Crystals that contain indium: band gaps

This log entry collects the band gaps of 14 crystals that contain indium, calculated at the rSCAN level in GPAW. Structures were relaxed beforehand with PBEsol. The mean atomic mass follows from the formula alone and is not an output of the runs.

| crystal | band gap (eV) | mean atomic mass (u) |
|---|---|---|
| AlGa2InSb4 (P3m1) | 0.0 | 96 |
| InP (rock salt) | 0.0 | 73 |
| MgInHC (P4/mmm) | 0.0 | 38 |
| ScIn3 (Cu3Au type) | 0.0 | 97 |
| Zr4AlIn (P-6m2) | 0.0 | 84 |
| InCuTe2 (R-3m) | 0.0 | 108 |
| GaInAs2 (P-4m2) | 0.3 | 84 |
| InN (rock salt) | 0.4 | 64 |
| YSc4InN6 (P4mm) | 0.5 | 39 |
| In4TeSeS2 (Pm) | 0.7 | 91 |
| Al2Ga3InAs6 (P31m) | 0.9 | 69 |
| GaInSe2 (Pmn2_1) | 1.0 | 86 |
| GaInS3 (Cc) | 1.7 | 56 |
| CsInSe2 (I4/mcm) | 2.2 | 101 |

Those that contain selenium, 3 in number, average a band gap of 1.3 eV. For the other crystals the mean is 0.3 eV. Knowing the mean atomic mass of a crystal here says little about its band gap.